### Calculated maximum atomic spin moments for a set of crystals that contain iron

This screening covered 13 crystals that contain iron. Their maximum atomic spin moments were computed with r2SCAN in VASP and are collected in the table. Before these calculations, all structures were relaxed with a different method, PBE. Mean atomic masses were not computed in this study but derived from the formulas.

| crystal | mean atomic mass (u) | max. spin moment of an atom (μB) |
|---|---|---|
| GdFe2Ge2 (I4/mmm) | 83 | 6.85 |
| La2FeBiO6 (R-3) | 64 | 4.10 |
| YFeO3 (R-3c) | 39 | 3.98 |
| Ba2NbFeO6 (Pmm2) | 52 | 3.98 |
| La2MnFeO6 (Fm-3m) | 48 | 3.62 |
| ScIn3Fe2S8 (R-3m) | 54 | 3.44 |
| SrFe2SnO6 (P4/mmm) | 41 | 3.33 |
| Fe5Ni3Pt2 (R-3m) | 85 | 3.21 |
| FeCoNiPt (R3m) | 92 | 3.04 |
| Fe3Pd (Cu3Au type) | 68 | 3.02 |
| FeCo7 (P4/mmm) | 59 | 2.83 |
| Fe4As (P-43m) | 60 | 2.83 |
| Fe2MoB4 (Immm) | 36 | 1.26 |

At the two ends of the maximum atomic spin moment range stand GdFe2Ge2, at the top with 6.85 μB, and Fe2MoB4, at the bottom with 1.26 μB. Set against the mean atomic mass, the maximum atomic spin moment of these crystals shows no evident trend.